Calculated mean nearest-neighbour distance and density for crystals of space group P3m1

For 10 crystals of space group P3m1, we calculated the mean nearest-neighbour distance and density with SevenNet-l3i5 in SevenNet, and the results are listed in the table. One column is not a result of the calculations at all: the mean atomic mass is given by the formula.

| crystal | mean nearest-neighbour distance (Å) | density (g/cm³) | mean atomic mass (u) |
|---|---|---|---|
| Ni2Pt2SiGe | 2.3788 | 11.8 | 101.4 |
| InCoAu2Sn | 2.7460 | 11.0 | 137.3 |
| FeW3B8 | 1.9080 | 10.7 | 57.8 |
| AlWN2 | 1.9137 | 8.7 | 59.7 |
| TaSiC2 | 1.9608 | 7.8 | 58.3 |
| GaAgO2 | 1.9551 | 6.3 | 52.4 |
| BaSrMnSnO6 | 2.1217 | 5.3 | 49.5 |
| B5SbN6 | 1.6142 | 4.9 | 21.7 |
| CsRbGeF6 | 2.1159 | 4.0 | 45.0 |
| Al3As2P | 2.4226 | 3.2 | 43.6 |

In most cases, going to a crystal with a higher density also brings a higher mean atomic mass. A counterexample is Ni2Pt2SiGe, which has a higher density than InCoAu2Sn (11.8 g/cm³ against 11.0 g/cm³) and still a mean atomic mass that is lower (101.4 u against 137.3 u). For InCoAu2Sn the atoms are heavier than for Ni2Pt2SiGe, but they also take up more room, 20.67 Å³ per atom against 14.29 Å³. Because density is mean atomic mass over volume per atom, the larger volume explains why InCoAu2Sn is the less dense of the two. The highest density in the table belongs to Ni2Pt2SiGe, at 11.8 g/cm³, and the lowest to Al3As2P, at 3.2 g/cm³.